## Maximum atomic spin moment and distance to the site's neighbours for oxygen-doped crystals: calculated values

Below, the maximum atomic spin moment and distance to the site's neighbours are listed for 9 oxygen-doped crystals. These values were obtained from calculations with r2SCAN in VASP.

```
crystal     crystal structure                            defect  max. spin moment of an atom (μB)  mean distance to neighbours (Å)
BP                          –  O-doped, sheet, cell of 32 atoms                             0.080                           1.5708
ScAlN2                   P3m1         O-doped, cell of 36 atoms                             0.083                           2.0154
GaAl3N4                    Pm         O-doped, cell of 32 atoms                             0.128                           1.9798
Al5GaAs3P3               P3m1         O-doped, cell of 36 atoms                             0.142                           2.2445
ZrBN2Cl                 I-4m2         O-doped, cell of 25 atoms                             0.277                           1.3012
Mg2SiGeN4                  Pc         O-doped, cell of 32 atoms                             0.303                           2.0054
KCl                 CsCl type         O-doped, cell of 32 atoms                             0.772                           3.1582
Fe2N                    P-31m         O-doped, cell of 27 atoms                             3.199                           2.0754
CaCrF4                 I4/mcm         O-doped, cell of 24 atoms                             3.741                           1.8997
```

Of all crystals listed, O-doped CaCrF4 has the largest maximum atomic spin moment, at 3.741 μB, and O-doped BP the smallest, at 0.080 μB. Within this table, the distance to the site's neighbours gives no clear indication of the maximum atomic spin moment. Averaged over the 3 crystals that contain aluminium, the maximum atomic spin moment comes to 0.118 μB. The other crystals give a mean of 1.395 μB.